### Volume per atom, longitudinal speed of sound and Debye temperature for a set of crystals of two elements

Values: volume per atom, longitudinal speed of sound and Debye temperature of 10 crystals of two elements, obtained from MACE-MPA-0 calculations run in MACE 0.3.16.

```
crystal   structure  volume per atom (Å³)  longitudinal speed of sound (km/s)  elastic Debye temperature (K)
EuTe      rock salt                  34.7                                3.27                          193.4
LaIn3    Cu3Au type                  27.5                                3.50                          224.3
ThRh           Cmcm                  23.4                                3.61                          184.0
MgPd      CsCl type                  16.1                                4.43                          296.2
Nb8Sn        I4/mmm                  18.7                                5.02                          259.5
AlW7           Cmmm                  15.8                                5.23                          346.8
V3Mo           Cmcm                  14.0                                5.99                          327.1
Al3Co          Imm2                  13.8                                6.09                          392.0
Fe3Co2       I4/mmm                  11.7                                6.62                          529.2
Si7Ge         P-43m                  20.8                                7.39                          505.9
```

The Debye temperature mostly falls as the volume per atom rises: a larger volume per atom tends to come with a lower Debye temperature. The trend fails for Si7Ge against V3Mo. With the larger volume per atom (20.8 Å³ against 14.0 Å³), Si7Ge has the higher Debye temperature (505.9 K against 327.1 K).